FLEUR calculations with PBE gave the density of states near the Fermi level and maximum atomic spin moment of the 9 films with (110) faces in the table. Before the property calculations, each structure was relaxed with PBEsol.

| crystal | crystal structure | film | DOS within 0.2 eV of the Fermi level (states/eV per atom) | max. spin moment of an atom (μB) |
|---|---|---|---|---|
| Ta2Fe(110) | – | 14 Å, Fe at the surface | 1.24 | 2.3 |
| Co(110) | fcc | 7.4 Å | 1.04 | 1.9 |
| Mn2CdSi(110) | P4/mmm | 7.7 Å | 0.74 | 2.8 |
| Fe2CoRh(110) | P4/mmm | 8.2 Å | 0.74 | 3.0 |
| Ti2In3N5(110) | – | 8 Å, Ti at the surface | 0.50 | 0.4 |
| Fe2CoMo(110) | – | 8 Å, Mo at the surface | 1.22 | 2.4 |
| FePt(110) | P4/mmm | 11.4 Å | 0.87 | 3.1 |
| FeCo2Pt(110) | Pmmm | 8.4 Å | 0.95 | 2.9 |
| FeNi(110) | P4/mmm | 3.5 Å | 1.02 | 2.9 |

The maximum atomic spin moment ranges from 0.4 μB for Ti2In3N5(110) to 3.1 μB for FePt(110). No pattern connecting density of states near the Fermi level and maximum atomic spin moment emerges from this table. If the table is split, the 6 crystals that contain iron come to a mean maximum atomic spin moment of 2.8 μB, the rest to 1.7 μB.